### Transverse speed of sound and Young's modulus across crystals that contain indium

Let's look at 10 crystals that contain indium. We use the unnamed code with PBEsol to calculate their transverse speed of sound and Young's modulus, and the table sums them up. We don't compute the mean atomic mass. It follows directly from the chemical formula.

```
crystal,structure,transverse speed of sound (km/s),Young's modulus (GPa),mean atomic mass (u)
GaIn3Te4,Cmmm,1.658,49.99,116
In2Ag2TeSe3,C2,1.561,39.23,101
AlIn3BiAs3,Amm2,1.922,56.09,101
In2Ni2SnSb,P-4m2,2.098,96.73,98
In2Co,I4/mcm,2.314,108.54,96
AlIn2N3,Immm,4.020,297.47,50
AlGaInN3,Cm,3.923,225.78,42
Sc3Al3In5BN12,P31m,3.457,165.64,40
Sc4InN5,R-3m,5.130,341.72,36
Al3InO6,R3,4.762,294.61,29
```

If we compare any two crystals, the one with the higher transverse speed of sound most often has the higher Young's modulus as well. Take Al3InO6 and AlIn2N3. The transverse speed of sound of Al3InO6 is higher, 4.762 km/s against 4.020 km/s, but its Young's modulus, 294.61 GPa, is lower than that of AlIn2N3, 297.47 GPa. The Young's modulus runs from 39.23 GPa for In2Ag2TeSe3 up to 341.72 GPa for Sc4InN5.